Calculated volume per atom, shear modulus and elastic constant C44 of crystals with the cubic Laves structure

Calculated values of the volume per atom, shear modulus and elastic constant C44 are reported for 6 crystals with the cubic Laves structure. LAMMPS 22 Jul 2025 was used throughout, with EAM as the method.

| crystal | volume per atom (Å³) | shear modulus (GPa) | C44 (GPa) |
|---|---|---|---|
| ZrFe2 | 13.7 | 101.8 | 111.0 |
| TaFe2 | 13.0 | 93.2 | 98.8 |
| ZrMo2 | 18.1 | 89.7 | 89.5 |
| ZrCo2 | 13.9 | 64.0 | 76.3 |
| TiMo2 | 17.6 | 69.7 | 71.1 |
| MgAg2 | 19.5 | 27.4 | 33.2 |

The largest volume per atom in the table is found for MgAg2 (19.5 Å³), and the smallest for TaFe2 (13.0 Å³). Crystals with a larger volume per atom tend to have a lower elastic constant C44.

A deviation is observed for ZrFe2 compared with TaFe2. Its volume per atom is larger (13.7 Å³ against 13.0 Å³), but its elastic constant C44 (111.0 GPa) is higher than that of TaFe2 (98.8 GPa). For ZrFe2 and ZrCo2, the volume per atom is practically identical, at 13.7 Å³ and 13.9 Å³, whereas the elastic constant C44 differs markedly, at 111.0 GPa and 76.3 GPa.